A table of distance to the site's neighbours, change in volume per atom and density of states near the Fermi level for point defects in crystals that contain hafnium

Calculated values of distance to the site's neighbours, change in volume per atom and density of states near the Fermi level for 17 point defects in crystals that contain hafnium are collected in the table. All calculations used PBEsol and were run in VASP.

| crystal | crystal structure | defect | mean distance to neighbours (Å) | change in volume (%) | DOS within 0.4 eV of the Fermi level (states/eV per atom) |
|---|---|---|---|---|---|
| HfC | I4/mmm | 12.5% N, +1% biaxial strain in the (001) plane | 2.318 | −0.4 | 0.2 |
| HfTiC2 | C2/m | 12.5% Nb | 2.226 | 0.5 | 0.2 |
| Hf2CN | C2/m | Mo-doped, cell of 32 atoms | 2.288 | −0.9 | 0.2 |
| Zr2HfN3 | P-3m1 | 12.5% Ta | 2.231 | −1.1 | 0.3 |
| HfNiSi2 | Pmn2_1 | 25% Pd | 2.518 | 2.7 | 0.3 |
| Zr3HfN4 | Cmmm | 12.5% P | 2.453 | 6.7 | 0.3 |
| ZrHf4N5 | I4/mmm | 10% O | 2.272 | −0.1 | 0.3 |
| Zr2HfTi2N5 | R-3m | 20% C | 2.161 | 1.3 | 0.3 |
| Zr4HfTi2N7 | Cm | 14.3% C | 2.225 | 1.1 | 0.3 |
| ZrHf2Ti2N5 | R-3m | 20% C | 2.245 | 1.6 | 0.3 |
| HfTiSi2 | Pmn2_1 | 12.5% Zr | 2.683 | 1.2 | 0.3 |
| ZrHf2TiN4 | Cmmm | 6.25% O | 2.286 | 0.0 | 0.4 |
| Hf2Ti3CN4 | R-3m | 25% Zr | 2.265 | 0.4 | 0.4 |
| Hf2Ti3NbN6 | C2/m | 16.7% C | 2.184 | 1.1 | 0.4 |
| HfTiN2 | P4/mmm | 6.25% C | 2.161 | 0.4 | 0.4 |
| HfWC | P3m1 | F-doped, cell of 27 atoms | 2.360 | 1.3 | 0.5 |
| HfNi2Sb | P6_3/mmc | 12.5% Nb | 2.889 | −0.6 | 0.6 |

The change in volume per atom ranges from −1.1 % for Zr2HfN3 with 12.5% Ta to 6.7 % for Zr3HfN4 with 12.5% P. Between the density of states near the Fermi level and the change in volume per atom of these crystals there is no clear connection.